The band gap, density and volume per atom of 7 crystals that contain selenium were computed at the PW91 level with SIESTA 5.4.2. The table below collects the results.

| crystal | band gap (eV) | density (g/cm³) | volume per atom (Å³) |
|---|---|---|---|
| AlAgSeS (P-4) | 1.627 | 4.306 | 23.7 |
| Ga2HgSe4 (I-4) | 0.986 | 5.839 | 26.6 |
| BaCu2Se2 (I4/mmm) | 0.506 | 6.345 | 22.1 |
| Na2LiCuSe2 (P-6m2) | 0.460 | 3.657 | 20.8 |
| Hf2Te3Se (Pm) | 0.000 | 7.212 | 31.4 |
| Hg5SeS4 (R3m) | 0.000 | 7.495 | 26.8 |
| Ni2TeSe (P-3m1) | 0.000 | 7.859 | 17.1 |

Crystals with a larger band gap mostly had a lower density. Against this tendency, the density of Ga2HgSe4 (5.839 g/cm³) was higher than that of Na2LiCuSe2 (3.657 g/cm³), even though its band gap was larger (0.986 eV against 0.460 eV).